## Crystals of space group P-42m, calculated elastic constant C44 and lattice parameter c

We ran SevenNet-l3i5 calculations in SevenNet for 10 crystals of space group P-42m and report their elastic constant C44 and lattice parameter c in the following table.

| crystal | C44 (GPa) | c (Å) |
|---|---|---|
| ScAlGa2N4 | 99.93 | 4.5621 |
| ScAl2GaN4 | 100.57 | 4.6024 |
| YAlGa2N4 | 72.81 | 4.6453 |
| YAl2GaN4 | 61.05 | 4.7775 |
| Ga2InSbN4 | 25.60 | 4.9031 |
| Si6SnC | 47.54 | 5.1685 |
| Si6SnPb | 28.60 | 5.9578 |
| TaCuAg2Te4 | 9.72 | 6.0717 |
| Zr2HfGeS8 | 16.07 | 6.2918 |
| Zr2HfGeSe8 | 10.11 | 6.6360 |

In most cases, the crystal with the larger lattice parameter c has the lower elastic constant C44. An example that does not fit is ScAl2GaN4, whose lattice parameter c (4.6024 Å) is larger than that of ScAlGa2N4 (4.5621 Å), although its elastic constant C44 (100.57 GPa) is higher than that of ScAlGa2N4 (99.93 GPa). Averaged over the 4 crystals that contain aluminium, the elastic constant C44 is 83.59 GPa. For the rest it is 22.94 GPa. The elastic constant C44 ranges from 9.72 GPa for TaCuAg2Te4 to 100.57 GPa for ScAl2GaN4.